The lattice parameter a and density were calculated for 10 crystals with the rock-salt structure. The method is revPBE+D3(BJ). The program is Quantum ESPRESSO.

```
crystal   a (Å)  density (g/cm³)
AuBr     5.6615           10.134
InN      4.6663            8.422
InSb     6.0366            7.144
AgBr     5.7141            6.685
InSe     5.8074            6.572
BaO      5.5587            5.929
SrO      5.1524            5.032
MgO      4.1959            3.624
CaO      4.7793            3.412
NaBr     5.8987            3.330
```

The lattice parameter a ranges from 4.1959 Å for MgO to 6.0366 Å for InSb. In this table, the lattice parameter a does not follow the density in any clear way.